### Volume per atom and formation energy of crystals that contain aluminium

We calculated the volume per atom and formation energy of 11 crystals that contain aluminium with PBEsol, using CP2K, and list them in the table.

```
crystal	structure	volume per atom (Å³)	formation energy (eV/atom)
Al3CuIr	P3m1	15.4	-0.5512
BaAl4	I4/mmm	23.4	-0.2565
ScAlN2	Pmm2	9.9	-1.6877
Ti4Al7Rh	Pmmm	15.4	-0.4840
AlIn3BiAs3	R3m	29.8	-0.0941
Al4NiCuRhRu	Pm	12.9	-0.6634
Ti2AlGa	Pmmm	15.5	-0.4717
NbAl	WC type	17.0	-0.1691
InAlSb2	R3m	32.8	-0.0634
AlGaAu2O4	R-3m	11.7	-1.5541
AlFeNiRh	Pmmm	12.4	-0.3993
```

Among these crystals, ScAlN2 has the smallest volume per atom, 9.9 Å³, and InAlSb2 the largest, 32.8 Å³. Crystals with a higher formation energy tend to have a larger volume per atom as well. AlFeNiRh and Al3CuIr provide a counterexample. The formation energy of AlFeNiRh is higher (-0.3993 eV/atom against -0.5512 eV/atom), but the volume per atom of AlFeNiRh is smaller (12.4 Å³ against 15.4 Å³).